Calculated mean nearest-neighbour distance, density of states near the Fermi level and density for crystals that contain niobium

The table lists mean nearest-neighbour distance, density of states near the Fermi level and density for 10 crystals that contain niobium. All values were calculated at the PBEsol level with GPAW.

| crystal | structure | mean nearest-neighbour distance (Å) | DOS within 0.2 eV of the Fermi level (states/eV per atom) | density (g/cm³) |
|---|---|---|---|---|
| ZrHfNb2W2 | Imm2 | 2.8476 | 0.904 | 12.2 |
| HfNbRuN3 | P3m1 | 2.1658 | 0.341 | 11.0 |
| HfTaNb2C4 | C2/m | 2.2262 | 0.313 | 10.9 |
| TaNb3N4 | Pmmm | 2.1735 | 0.417 | 10.2 |
| ZrNbWC3 | P3m1 | 2.2174 | 0.357 | 10.0 |
| Nb2VWC4 | Pmm2 | 2.1873 | 0.682 | 9.3 |
| HfNb3Si4 | Pmmm | 2.6028 | 0.464 | 7.5 |
| LaNbSe4 | P-4m2 | 2.7495 | 0.293 | 6.1 |
| ScNbBr2N2 | P-6m2 | 2.1860 | 0.723 | 5.1 |
| NbTeF2 | P4/mmm | 2.1844 | 0.560 | 4.9 |

No clear dependence of mean nearest-neighbour distance on density is apparent in these data.